I calculated the maximum shift of a host atom, maximum gap near the Fermi level and defect formation energy of 7 cadmium interstitials in crystals that contain sulfur with r2SCAN, using VASP, and collected the results in the following table.

```
crystal     crystal structure                             defect  max. shift of a host atom (Å)  max. gap near the Fermi level (eV)  defect formation energy (eV)
CdS                  wurtzite  Cd interstitial, cell of 37 atoms                           0.15                               0.949                           2.6
Cd6TeSe3S2                 Pm  Cd interstitial, cell of 25 atoms                           0.20                               0.492                           2.6
ZnCd3S4                 P-43m  Cd interstitial, cell of 33 atoms                           0.21                               1.129                           2.8
Cd3Se2S                 I-4m2  Cd interstitial, cell of 31 atoms                           0.26                               0.815                           2.4
MgCd3Se2S2               Cmm2  Cd interstitial, cell of 33 atoms                           0.38                               1.169                           2.8
Cd5HgSe3S3               P3m1  Cd interstitial, cell of 37 atoms                           1.73                               0.943                           0.7
Cd3HgSeS3                P3m1  Cd interstitial, cell of 33 atoms                           2.72                               0.293                           0.8
```

The Cd interstitial in MgCd3Se2S2 came out with the largest maximum gap near the Fermi level, 1.169 eV, and the Cd interstitial in Cd3HgSeS3 with the smallest maximum gap near the Fermi level, 0.293 eV. Crystals with a larger maximum gap near the Fermi level tended to have a higher defect formation energy as well. An exception to this was the Cd interstitial in Cd5HgSe3S3: its maximum gap near the Fermi level (0.943 eV) was larger than that of the Cd interstitial in Cd6TeSe3S2 (0.492 eV), but its defect formation energy (0.7 eV) was lower than that of the Cd interstitial in Cd6TeSe3S2 (2.6 eV). Each defect was neutral, and its energy was calculated for atoms exchanged with the pure elements.